Results for films that contain platinum: maximum atomic spin moment, surface energy and density of states near the Fermi level

We calculated maximum atomic spin moment, surface energy and density of states near the Fermi level for 6 films that contain platinum with PBE. FLEUR was used for all runs. The results are listed below.

```
crystal        crystal structure    film  max. spin moment of an atom (μB)  surface energy (J/m²)  DOS within 0.2 eV of the Fermi level (states/eV per atom)
NiPt(110)                 P4/mmm  11.5 Å                             0.817                    2.0                                                        1.5
MnPt3(111)            Cu3Au type   9.1 Å                             4.011                    1.7                                                        1.0
Fe3Pt(111)            Cu3Au type   4.3 Å                             2.962                    1.9                                                        1.2
CoNi3Pt2(100)               C2/m  19.2 Å                             2.012                    1.4                                                        1.3
CoPt(110)                 P4/mmm   5.7 Å                             2.112                    2.2                                                        1.5
CoNiPt2(110)                Pmmm   8.7 Å                             2.047                    1.7                                                        1.2
```

The largest maximum atomic spin moment is found for MnPt3(111), with 4.011 μB. The smallest is found for NiPt(110), with 0.817 μB. In most cases, the crystal with the higher density of states near the Fermi level has the smaller maximum atomic spin moment.

CoPt(110) and CoNi3Pt2(100) go against this tendency. CoPt(110) has the higher density of states near the Fermi level of the two (1.5 states/eV per atom against 1.3 states/eV per atom). Yet its maximum atomic spin moment is larger: 2.112 μB against 2.012 μB. The 3 crystals that contain nickel have a mean maximum atomic spin moment of 1.625 μB. The others have a mean of 3.028 μB.